### Computed Poisson's ratio, volume per atom and Debye temperature for crystals of space group Pm-3m

Calculations with vdW-DF-cx, run in SIESTA 5.4.2, provide the Poisson's ratio, volume per atom and Debye temperature of the 8 crystals of space group Pm-3m below.

```
crystal  Poisson's ratio  volume per atom (Å³)  elastic Debye temperature (K)
S                   0.41                 17.06                            313
Na4Br3F             0.25                 24.50                            250
Na4BrF3             0.22                 17.77                            343
Ba3PbO              0.22                 32.19                            214
Li4HI3              0.21                 24.53                            246
Li4H3I              0.18                 16.47                            396
Sr3PbO              0.17                 27.00                            281
Ca3PbO              0.16                 22.33                            364
```

At 32.19 Å³, the volume per atom of Ba3PbO is the largest in the table. The smallest volume per atom belongs to Li4H3I, with 16.47 Å³. The table shows a tendency for the volume per atom to be smaller when the Debye temperature is higher. One exception involves Ca3PbO and S. The Debye temperature of Ca3PbO (364 K) exceeds that of S (313 K), while its volume per atom (22.33 Å³) is larger than that of S (17.06 Å³). Among the crystals that contain lead, 3 in number, the volume per atom averages 27.17 Å³. Among the rest it averages 20.07 Å³.